**Sheets that contain hafnium: layer spacing, energy above the bulk and mean nearest-neighbour distance**

GPAW calculations at the PBE+D3(BJ) level were carried out for 8 sheets that contain hafnium, and the resulting layer spacing, energy above the bulk and mean nearest-neighbour distance are tabulated below.

| crystal | form | layer spacing (Å) | energy above the bulk (J/m²) | mean nearest-neighbour distance (Å) |
|---|---|---|---|---|
| HfSnTe3S | 2 layers | 6.48 | 0.377 | 2.75 |
| HfSn3Se8 | 2 layers | 6.07 | 0.377 | 2.71 |
| Hf2TeSe3 | 2 layers | 6.30 | 0.450 | 2.70 |
| ZrHfVSe6 | 2 layers | 13.27 | 0.418 | 2.68 |
| HfSe2 | 5 layers | 6.08 | 0.484 | 2.67 |
| ZrHfSe6 | 2 layers | 9.24 | 0.451 | 2.57 |
| HfPtSe3S | 2 layers | 5.90 | 0.507 | 2.52 |
| HfNbS4 | 3 layers | 5.75 | 0.536 | 2.49 |

Crystals with a larger mean nearest-neighbour distance tend to have a lower energy above the bulk. This tendency is not followed by Hf2TeSe3 and ZrHfVSe6. Although Hf2TeSe3 has the larger mean nearest-neighbour distance (2.70 Å against 2.68 Å), its energy above the bulk is higher (0.450 J/m² against 0.418 J/m²).